### Exercise: comparing net spin moments per atom across crystals that contain nickel

Here are 13 crystals that contain nickel together with their net spin moments per atom. These values are calculated, not measured: the method is BLYP, and the program is SIESTA 5.4.2. All crystal structures were first relaxed with PBE, and the calculations were then done on those structures. Unlike the other columns, the mean atomic mass was not calculated with the method above but worked out from the formula.

| crystal | mean atomic mass (u) | net moment per atom (μB) |
|---|---|---|
| Co2Ni2SiGe (Pm) | 55.99 | 0.14 |
| VNi2RuSi8 (P4/mmm) | 41.17 | 0.14 |
| V2CoNiSi2 (P-4m2) | 45.95 | 0.14 |
| V4Co2Ni2Si3Ge (Fmm2) | 49.66 | 0.15 |
| V2CoNiSiGe (I2_12_12_1) | 53.37 | 0.16 |
| V4Co2Ni2SiGe3 (Fmm2) | 57.08 | 0.16 |
| V2CoNiGe2 (P-4m2) | 60.79 | 0.16 |
| NiWO4 (P2/c) | 51.09 | 0.33 |
| Ni3Cu (Cmmm) | 59.91 | 0.38 |
| Ni3Cu (R-3m) | 59.91 | 0.40 |
| Mn5NiGeSn (Amm2) | 65.59 | 1.11 |
| Co5NiPd (Cm) | 65.68 | 1.34 |
| MnCoNi2 (Pmmm) | 57.81 | 1.53 |

The 6 crystals that contain silicon have a mean net spin moment per atom of 0.15 μB. For the others, the mean is 0.75 μB. Comparing the columns, crystals with a larger net spin moment per atom mostly have a higher mean atomic mass as well. A departure from this is found for MnCoNi2 and V2CoNiGe2. Although the net spin moment per atom of MnCoNi2 is larger (1.53 μB versus 0.16 μB), its mean atomic mass is lower (57.81 u versus 60.79 u).